The following table covers 13 point defects in crystals that contain titanium. The density of states near the Fermi level and change in volume per atom given there were calculated in the unnamed code with r2SCAN.

| crystal | crystal structure | defect | DOS within 0.4 eV of the Fermi level (states/eV per atom) | change in volume (%) |
|---|---|---|---|---|
| TiVSiGe | Pmm2 | 12.5% In | 0.61 | 2.06 |
| TiWSiGe | Pmm2 | Ta-doped, cell of 32 atoms | 0.42 | 0.67 |
| TiPt3Si4 | Pm | As-doped, cell of 32 atoms | 0.45 | 0.94 |
| ZrTiSi2 | P2_1/m | 6.25% Al | 0.36 | 0.80 |
| Hf4Ti3N7 | R-3m | 14.3% O | 0.38 | 0.27 |
| HfTi3Si3Ge | Pm | Ta-doped, cell of 32 atoms | 0.35 | 0.01 |
| Ti3NbAl2N2 | P3m1 | Bi-doped, cell of 32 atoms | 0.41 | 3.87 |
| Ti3Ta3Al2C4 | P-3m1 | Nb-doped, cell of 48 atoms | 0.30 | 0.09 |
| HfTiSi4 | C2/m | 4.17% Al | 0.24 | 0.37 |
| TiAl3 | Cu3Au type | Hf-doped, cell of 32 atoms | 0.50 | 1.06 |
| Ti2Pd | I4/mmm | 5.56% Pt | 0.69 | -0.03 |
| TiSi2 | Fddd | 25% Sn, −3% biaxial strain in the (010) plane | 0.35 | 8.83 |
| TiAlCu2 | Heusler | Hf-doped, cell of 32 atoms | 0.41 | 1.21 |

Of the crystals in the table, TiSi2 with 25% Sn has the largest change in volume per atom, at 8.83 %, and Ti2Pd with 5.56% Pt has the smallest change in volume per atom, at -0.03 %. As far as this table shows, the change in volume per atom gives no clear indication of the density of states near the Fermi level.